Electron affinity, minimum direct gap and ionisation energy across films that contain oxygen

Below are the electron affinity, minimum direct gap and ionisation energy of 8 films that contain oxygen, each calculated with LDA using CP2K 2026.2. Before these calculations, all structures were relaxed with PBE.

```
crystal         crystal structure    film  electron affinity (eV)  minimum direct gap (eV)  ionisation energy (eV)
MgSn2O3(010)               P2_1/m   4.0 Å                    2.74                     2.34                    5.07
LaOF(110)            half-Heusler   8.2 Å                    1.22                     4.11                    5.23
MgCd3O4(010)                   Cm   5.3 Å                    4.95                     1.08                    6.03
La2MgTiO6(010)             P2_1/c   8.5 Å                    3.11                     3.00                    6.07
ZnO(10-10)               wurtzite   8.5 Å                    5.22                     1.02                    6.24
LaAlO3(100)                I4/mcm   8.1 Å                    2.81                     3.67                    6.46
Ag2O3(010)                   Fdd2  13.0 Å                    6.91                     0.29                    7.08
SiGeO4(110)                C222_1  15.2 Å                    4.55                     4.06                    8.57
```

Of all entries, LaOF(110) shows the largest minimum direct gap, 4.11 eV. At the other end is Ag2O3(010), with 0.29 eV. The minimum direct gap and the electron affinity tend to move in opposite directions in this table. Compare SiGeO4(110) with MgSn2O3(010): SiGeO4(110) has the larger minimum direct gap (4.06 eV versus 2.34 eV), but an electron affinity (4.55 eV) that is larger than that of MgSn2O3(010) (2.74 eV).